Calculated work function and mean nearest-neighbour distance of films with (100) faces

We calculated the work function and mean nearest-neighbour distance of 7 films with (100) faces with PBE as implemented in SIESTA, and the values are collected in the table.

```
crystal        crystal structure                    film  work function (eV)  mean nearest-neighbour distance (Å)
LiCu3(100)                I4/mmm                   3.6 Å               3.452                               2.4559
Ni2Ge(100)                  Pnma                  10.3 Å               4.383                               2.3841
Cu6Pt(100)                  C2/m                   8.6 Å               4.385                               2.5284
SrPd2As2(100)             I4/mmm                   8.9 Å               3.694                               2.6568
TaVN2(100)                  Imm2                   5.7 Å               3.820                               2.0363
SrCu2O3(100)                Cmmm                   6.0 Å               4.029                               2.0393
AlNi3Ge2(100)                  –  8 Å, Al at the surface               4.008                               2.3774
```

The data gave no indication that the work function and the mean nearest-neighbour distance were related. Of the crystals in the table, Cu6Pt(100) had the largest work function (4.385 eV) and LiCu3(100) the smallest work function (3.452 eV).